Below are calculated values of the maximum atomic spin moment, work function, mean nearest-neighbour distance and density of states near the Fermi level for 7 films with (110) faces, obtained with PBEsol in VASP.

| crystal | crystal structure | film | max. spin moment of an atom (μB) | work function (eV) | mean nearest-neighbour distance (Å) | DOS within 0.2 eV of the Fermi level (states/eV per atom) |
|---|---|---|---|---|---|---|
| CoW2(110) | – | 13 Å, Co at the surface | 1.01 | 4.34 | 2.52 | 1.191 |
| Co(110) | fcc | 11.0 Å | 1.82 | 4.53 | 2.38 | 1.185 |
| FeNi(110) | – | 10 Å, Fe at the surface | 2.92 | 4.72 | 2.45 | 0.870 |
| AlFeNi2(110) | – | 8 Å, Fe at the surface | 2.99 | 4.78 | 2.42 | 0.909 |
| Co3Ni(110) | P4/mmm | 6.9 Å | 1.85 | 4.81 | 2.38 | 1.222 |
| Fe2Pt3Si(110) | – | 11 Å, Si at the surface | 2.89 | 4.90 | 2.60 | 0.575 |
| FeCoPt2(110) | Pmmm | 6.5 Å | 3.04 | 5.25 | 2.58 | 1.022 |

- At one end of the range sits FeCoPt2(110), whose work function is 5.25 eV, and at the other end sits CoW2(110), with 4.34 eV.
- On the whole, crystals with a larger maximum atomic spin moment also tend to have a larger work function, although the trend is not without exceptions.
- A counterexample is FeNi(110), whose maximum atomic spin moment (2.92 μB) is larger than that of Co3Ni(110) (1.85 μB) but whose work function (4.72 eV) is smaller than the value for Co3Ni(110) (4.81 eV).
- Taken as a group, the 4 crystals that contain iron average 4.91 eV in work function, against 4.56 eV for all other entries.